Calculated with PBE in CP2K, the band gaps of 9 crystals of space group Imm2 are collected in the table below. All calculations start from structures previously relaxed with r2SCAN. From the formula alone follows the mean atomic mass, which is therefore not a calculated quantity.

| crystal | band gap (eV) | mean atomic mass (u) |
|---|---|---|
| SbAsTe2Se | 0.000 | 106.2 |
| Zn5Te4Se | 1.018 | 91.6 |
| Al3Sb2As | 1.053 | 66.6 |
| TiV2W3N6 | 0.000 | 65.4 |
| AlGa2As3 | 0.919 | 65.2 |
| SrSn6N8 | 1.635 | 60.8 |
| Al2GaAs3 | 1.411 | 58.1 |
| MgCd2S3 | 1.702 | 57.6 |
| CaGe6N8 | 2.996 | 39.2 |

The band gap and the mean atomic mass tend to move in opposite directions: crystals with a larger band gap mostly show a lower mean atomic mass. With a band gap of 1.018 eV, Zn5Te4Se exceeds TiV2W3N6 (0.000 eV) in this respect, yet the mean atomic mass of Zn5Te4Se, 91.6 u, is higher than that of TiV2W3N6, 65.4 u.